## The change in volume per atom and distance to the site's neighbours of nickel-doped crystals

The table below lists the change in volume per atom and distance to the site's neighbours of 10 nickel-doped crystals, all calculated with PBEsol in VASP.

| crystal | crystal structure | defect | change in volume (%) | mean distance to neighbours (Å) |
|---|---|---|---|---|
| Ba2HfPbO6 | P4/mmm | Ni-doped, cell of 40 atoms | −3.724 | 1.96 |
| Ti2NbAlCo8 | Pmm2 | Ni-doped, cell of 24 atoms | 0.199 | 2.33 |
| AgAuSb | P4/nmm | Ni-doped, cell of 24 atoms | −2.138 | 2.73 |
| Hg2Pt | P4/mmm | Ni-doped, cell of 24 atoms | −1.454 | 2.76 |
| VCr | CsCl type | Ni-doped, cell of 32 atoms | −0.131 | 2.51 |
| Ba2FeWO6 | Fm-3m | Ni-doped, cell of 40 atoms | −0.072 | 2.09 |
| Al2SbAs | R3m | Ni-doped, cell of 28 atoms | −2.284 | 2.41 |
| InAlSb2 | P-4m2 | Ni-doped, −2.25% biaxial strain in the (001) plane, cell of 32 atoms | −1.060 | 2.43 |
| NbFeO4 | I-4m2 | Ni-doped, cell of 36 atoms | −0.859 | 2.02 |
| CrInO3 | R3c | Ni-doped, cell of 40 atoms | −0.344 | 2.06 |

As far as this table goes, the distance to the site's neighbours and the change in volume per atom seem to be unrelated. No crystal in the table has a distance to the site's neighbours above that of Ni-doped Hg2Pt, which comes to 2.76 Å, and none falls below that of Ni-doped Ba2HfPbO6, at 1.96 Å. Averaged over the 4 crystals that contain oxygen, the distance to the site's neighbours is 2.03 Å. For the others, it is 2.53 Å.